For 15 films with (11-20) faces I calculated work function and density of states near the Fermi level with PBE+rVV10L. The runs were done in VASP 6.6.1, and the results are in the table. Before these calculations, all crystal structures were relaxed with PBEsol.

```
crystal          crystal structure                     film  work function (eV)  DOS within 0.2 eV of the Fermi level (states/eV per atom)
LiNiSeS(11-20)                P3m1                    5.2 Å                4.79                                                      0.708
YB2(11-20)                       –   12 Å, Y at the surface                3.03                                                      0.375
BeGeAs2(11-20)                 R3m                    5.7 Å                5.34                                                      0.274
NbN(11-20)                 WC type                    8.8 Å                4.19                                                      0.545
PtTeS(11-20)                  P3m1                    7.7 Å                5.09                                                      0.724
HfTi2(11-20)                 P-6m2                   11.6 Å                4.45                                                      1.437
Y5Hf2B14(11-20)                  –  12 Å, Hf at the surface                4.20                                                      0.457
Si2GeC(11-20)                  R3m                   10.0 Å                4.47                                                      0.316
Ni2BiAs(11-20)               P-6m2                    7.6 Å                4.56                                                      0.632
WSiC2(11-20)                   R3m                    9.3 Å                4.71                                                      0.402
Nb2CS(11-20)              P6_3/mmc                    8.2 Å                4.09                                                      0.541
Y5Sc2B14(11-20)                  –  12 Å, Sc at the surface                3.65                                                      0.359
Ti2C(11-20)                   R-3m                    7.6 Å                3.23                                                      1.037
Lu2Y5B14(11-20)                  –  12 Å, Lu at the surface                3.41                                                      0.362
CoPd(11-20)                WC type                    9.3 Å                4.60                                                      1.230
```

The density of states near the Fermi level of HfTi2(11-20) is the highest in the set (1.437 states/eV per atom), and that of BeGeAs2(11-20) is the lowest (0.274 states/eV per atom). I see no consistent connection between work function and density of states near the Fermi level in these data. Splitting the table, the 4 crystals that contain yttrium average 0.388 states/eV per atom in density of states near the Fermi level, against 0.713 states/eV per atom for all others.